Table of mean nearest-neighbour distance, band gap and minimum optical phonon frequency for crystals of space group Cc

Here we collect the mean nearest-neighbour distance, band gap and minimum optical phonon frequency of 9 crystals of space group Cc. The values come from calculations with PBE, run in the unnamed plane-wave code.

| crystal | mean nearest-neighbour distance (Å) | band gap (eV) | min. optical phonon at Γ (cm⁻¹) |
|---|---|---|---|
| AsPO5 | 1.588 | 2.9 | 56.4 |
| SbPO5 | 1.670 | 1.4 | 47.5 |
| W2CO | 2.164 | 0.0 | -88.7 |
| Al2S3 | 2.238 | 2.8 | 78.0 |
| Ga2S3 | 2.271 | 1.7 | 69.7 |
| In2S3 | 2.463 | 1.0 | 35.5 |
| BaPI | 2.874 | 0.2 | 33.4 |
| Cs3La3Si2Cl4 | 3.072 | 0.8 | 23.4 |
| Cs3La3Si2Br4 | 3.150 | 0.7 | 21.9 |

Al2S3 has the highest minimum optical phonon frequency in the table, 78.0 cm⁻¹. W2CO has the lowest, -88.7 cm⁻¹. The minimum optical phonon frequency tends to follow the band gap. When the band gap is larger, the minimum optical phonon frequency is mostly higher. AsPO5 and Al2S3 go against this trend. AsPO5 has the larger band gap of the two, 2.9 eV against 2.8 eV. Yet its minimum optical phonon frequency is lower: 56.4 cm⁻¹ against 78.0 cm⁻¹. Among these crystals, 3 contain sulfur. Their mean minimum optical phonon frequency is 61.1 cm⁻¹. For the rest it is 15.6 cm⁻¹. Negative values in the phonon table mark imaginary frequencies. Where they occur, the structure is not stable in this form.